Refractive index, static permittivity and band gap of crystals that contain iodine: calculated values

Calculated values of the refractive index, static permittivity and band gap are reported here for 7 crystals that contain iodine. All calculations were carried out in VASP at the LDA level.

```
crystal   structure  long-wavelength refractive index  static relative permittivity  band gap (eV)
Cs2ICl         R-3m                              1.70                          5.36           3.84
CsKHI          P4mm                              1.71                          7.29           2.74
CsICl2         R-3m                              1.97                          7.70           2.01
Ba4I5Cl3         Pm                              2.07                          8.69           3.31
BaHI         P4/nmm                              2.24                          9.40           2.21
BaI2           Pnma                              2.19                         10.71           2.91
NaI       CsCl type                              2.00                         21.66           2.19
```

The lowest refractive index was calculated for Cs2ICl and the highest for BaHI, with values of 1.70 and 2.24 respectively. A tendency is seen for the refractive index to rise with the static permittivity: a higher static permittivity mostly goes with a higher refractive index. One exception is given by NaI, whose static permittivity (21.66) is higher than that of BaHI (9.40) while its refractive index (2.00) is lower than that of BaHI (2.24).